Below are 15 films with (010) faces with their electron affinity and band gap, calculated with PBEsol+D3(BJ) using GPAW. The structures come from an earlier relaxation with PBEsol.

```
crystal          crystal structure                    film  electron affinity (eV)  band gap (eV)
Ca2BrF3(010)                     –  7 Å, Br at the surface                    2.35          5.150
Ga3SbAs2(010)                 Imm2                  12.3 Å                    3.94          0.571
NaLiH4N2(010)                 Fdd2                  10.5 Å                    1.66          2.326
ZnCd2SeS2(010)                Imm2                  18.2 Å                    4.45          1.325
CaF2(010)                        –   7 Å, F at the surface                    1.21          6.650
CaH2(010)                     Pnma                   7.1 Å                    1.39          2.959
MgCdSe2(010)                Pmn2_1                   8.5 Å                    4.11          2.117
AlGa2SbAs2(010)               Imm2                   4.1 Å                    3.92          1.068
Ca2HF3(010)                      –   7 Å, H at the surface                    1.05          4.656
Li5BrCl4(010)                 Immm                   5.1 Å                    0.74          5.399
Ca2ClF3(010)                     –  7 Å, Cl at the surface                    2.02          6.005
GeTe2O6(010)                P2_1/c                  10.3 Å                    4.22          2.384
Al2GaAsP2(010)                Imm2                  17.6 Å                    4.46          0.870
Al2In2BAs5(010)                 Cm                   7.9 Å                    4.34          0.841
SiO2(010)                       Cc                   8.7 Å                    4.40          1.844
```

Ordering the crystals by rising band gap puts them roughly in order of falling electron affinity. Compare ZnCd2SeS2(010) and Ga3SbAs2(010). The band gap is 1.325 eV for ZnCd2SeS2(010) and 0.571 eV for Ga3SbAs2(010), so ZnCd2SeS2(010) has the larger band gap. Still, its electron affinity of 4.45 eV is larger than the 3.94 eV of Ga3SbAs2(010).